The table lists 10 crystals that contain nitrogen. For each, it gives the volume per atom, bulk modulus and elastic constant C44. All values were calculated with PET-OMAD-S+D3(BJ) in UPET 0.3.1.

```
crystal	structure	volume per atom (Å³)	bulk modulus (GPa)	C44 (GPa)
ScAl2GaN4	R3m	9.1	236.49	139.9
YScGa2N4	R-3m	10.8	205.55	71.7
GaAlN2	P-4m2	10.7	195.42	153.4
ZnSiN2	P3m1	10.3	191.17	71.1
NaAlSi2N4	I-4	10.2	190.08	125.9
AlGaInN3	P3m1	12.2	170.48	65.8
ZnGeN2	R3m	11.3	166.88	68.3
Ge3Sn3N8	P-6	13.7	98.42	51.2
Zn2BrN	P3m1	16.8	58.11	1.4
Zn2NCl	P3m1	15.7	57.99	4.0
```

Among these crystals, Zn2BrN has the largest volume per atom. ScAl2GaN4 has the smallest one. The elastic constant C44 tends to go against the volume per atom. Crystals whose volume per atom is larger mostly have an elastic constant C44 that is lower. Not every pair fits. GaAlN2 has the larger volume per atom, 10.7 Å³ compared with 10.2 Å³ for NaAlSi2N4. Its elastic constant C44, 153.4 GPa, is higher than the 125.9 GPa of NaAlSi2N4. The mean volume per atom is 10.5 Å³ for the 4 crystals that contain aluminium. It is 13.1 Å³ for the remaining ones.